### Table of formation energy, density and mean nearest-neighbour distance for crystals that contain antimony

The table below lists 9 crystals that contain antimony. For each crystal it gives the formation energy, density and mean nearest-neighbour distance. All values were calculated with LDA in SIESTA.

```json
[
  {"crystal": "TaSn2SbO6", "structure": "Pmm2", "formation energy (eV/atom)": -1.95, "density (g/cm³)": 7.015, "mean nearest-neighbour distance (Å)": 2.0436},
  {"crystal": "AlIn2Sb3", "structure": "C222", "formation energy (eV/atom)": -0.11, "density (g/cm³)": 5.386, "mean nearest-neighbour distance (Å)": 2.7065},
  {"crystal": "Ga6Sb2As3P", "structure": "Cm", "formation energy (eV/atom)": -0.02, "density (g/cm³)": 6.276, "mean nearest-neighbour distance (Å)": 2.5643},
  {"crystal": "GaInSbN", "structure": "R3m", "formation energy (eV/atom)": -0.26, "density (g/cm³)": 6.888, "mean nearest-neighbour distance (Å)": 2.2045},
  {"crystal": "Sb2POF", "structure": "P4/nmm", "formation energy (eV/atom)": -1.07, "density (g/cm³)": 6.106, "mean nearest-neighbour distance (Å)": 2.4257},
  {"crystal": "In3SbAs2", "structure": "Cm", "formation energy (eV/atom)": -0.17, "density (g/cm³)": 5.725, "mean nearest-neighbour distance (Å)": 2.6538},
  {"crystal": "AlGaIn2Sb4", "structure": "R3m", "formation energy (eV/atom)": -0.10, "density (g/cm³)": 5.405, "mean nearest-neighbour distance (Å)": 2.6979},
  {"crystal": "SiGe2Sb4", "structure": "P2_1/m", "formation energy (eV/atom)": 0.34, "density (g/cm³)": 4.906, "mean nearest-neighbour distance (Å)": 2.6694},
  {"crystal": "AlBSb2", "structure": "R3m", "formation energy (eV/atom)": 0.30, "density (g/cm³)": 5.036, "mean nearest-neighbour distance (Å)": 2.3779}
]
```

Now compare the mean nearest-neighbour distance with the density. Crystals with a larger mean nearest-neighbour distance mostly have a lower density. This is a tendency, not a strict rule. Not every crystal follows this trend. Compare In3SbAs2 with AlBSb2. In3SbAs2 has the larger mean nearest-neighbour distance of the two, 2.6538 Å against 2.3779 Å. Yet its density is higher, 5.725 g/cm³ against 5.036 g/cm³. Let us start with the mean nearest-neighbour distance. AlIn2Sb3 has the largest mean nearest-neighbour distance in the table, at 2.7065 Å. TaSn2SbO6 has the smallest, at 2.0436 Å. One caution applies here. Some of these crystals exist only on paper. Calculations of this kind do not tell us whether all of them can be made.